Results for crystals that contain arsenic: Fermi velocity, mean nearest-neighbour distance, formation energy and density of states near the Fermi level

Listed below are 7 crystals that contain arsenic together with their Fermi velocity, mean nearest-neighbour distance, formation energy and density of states near the Fermi level, as calculated with LDA using VASP.

```
crystal,structure,mean Fermi velocity (×10⁵ m/s),mean nearest-neighbour distance (Å),formation energy (eV/atom),DOS within 0.2 eV of the Fermi level (states/eV per atom)
In2AsN,P3m1,3.6,2.27,0.042,0.192
CoAs,NiAs type,5.0,2.36,-0.392,0.600
Sc2AsO,R-3m,4.3,2.38,-2.218,0.442
ScCuAsCl,R3m,2.7,2.41,-0.754,0.879
NiGeAs,half-Heusler,6.2,2.47,-0.180,0.576
PdSiAs,half-Heusler,6.9,2.56,-0.180,0.523
In2AsP,R-3m,7.4,2.74,-0.054,0.522
```

Of all entries, In2AsP shows the largest mean nearest-neighbour distance and In2AsN the smallest, with values of 2.74 Å and 2.27 Å. The table shows a tendency for the mean nearest-neighbour distance to be larger in crystals whose Fermi velocity is higher. The trend does not hold for CoAs and ScCuAsCl. Although the Fermi velocity of CoAs is higher, at 5.0 ×10⁵ m/s compared with 2.7 ×10⁵ m/s, its mean nearest-neighbour distance is smaller: 2.36 Å against 2.41 Å.